Calculations with MACE-MPA-0 in MACE 0.3.16 yield the Poisson's ratio and transverse speed of sound of 13 crystals of space group R-3m that contain nitrogen, which the table collects.

| crystal | Poisson's ratio | transverse speed of sound (km/s) |
|---|---|---|
| LuZrN2 | 0.198 | 4.1 |
| Zr2TiMo2N5 | 0.335 | 3.5 |
| Hf5B4N | 0.271 | 2.9 |
| ScGaN2 | 0.292 | 4.1 |
| Zr2Ti2CN3 | 0.254 | 4.9 |
| Zr6NbN7 | 0.301 | 4.0 |
| CdCN2 | 0.381 | 2.2 |
| Y3In2N5 | 0.269 | 3.5 |
| Sc4AlN5 | 0.209 | 6.0 |
| Zr5C2N3 | 0.233 | 4.9 |
| Si3Ge3N8 | 0.174 | 6.2 |
| Hf5SnN8 | 0.319 | 2.7 |
| Al4InN5 | 0.225 | 5.4 |

Of the crystals in the table, Si3Ge3N8 has the highest transverse speed of sound, 6.2 km/s, and CdCN2 the lowest transverse speed of sound, 2.2 km/s. A higher Poisson's ratio is, for the most part, accompanied by a lower transverse speed of sound. ScGaN2 and Y3In2N5 go against this tendency: ScGaN2 has the higher Poisson's ratio of the two (0.292 against 0.269), yet its transverse speed of sound, 4.1 km/s, is higher than that of Y3In2N5, 3.5 km/s.